## Calculated distance to the site's neighbours, gap between filled and empty levels, change in volume per atom and maximum atomic spin moment for point defects in crystals that contain oxygen

We calculated distance to the site's neighbours, gap between filled and empty levels, change in volume per atom and maximum atomic spin moment for 8 point defects in crystals that contain oxygen with PBEsol, using VASP 6.6.1, and put the results in the table below.

```
crystal    crystal structure                      defect  mean distance to neighbours (Å)  gap between filled and empty levels (eV)  change in volume (%)  max. spin moment of an atom (μB)
Li2ZnGeO4                 Pc                     6.25% N                            1.976                                      0.48                  0.74                              0.53
HfO2                  Pca2_1  Cu-doped, cell of 24 atoms                            2.145                                      0.26                 -1.22                              0.30
KLaTi2O6              P4/mmm                     4.17% N                            1.923                                      0.05                  0.57                              0.42
MgZnCd2O4                 Pm                    6.25% As                            2.514                                      0.03                  4.01                              0.29
ZnCdO2                    Cm                      25% Cu                            1.991                                      0.00                 -4.31                              0.55
ScTlMo2O8              P-3m1                     4.17% P                            2.298                                      0.00                  1.15                              0.28
W3MoO12                   P4                     8.33% N                            1.810                                      0.00                  1.75                              0.40
MgZn2O3                 P3m1  Cu-doped, cell of 36 atoms                            1.979                                      0.00                 -0.20                              0.56
```

If you try to line up maximum atomic spin moment against gap between filled and empty levels here, no pattern really shows up.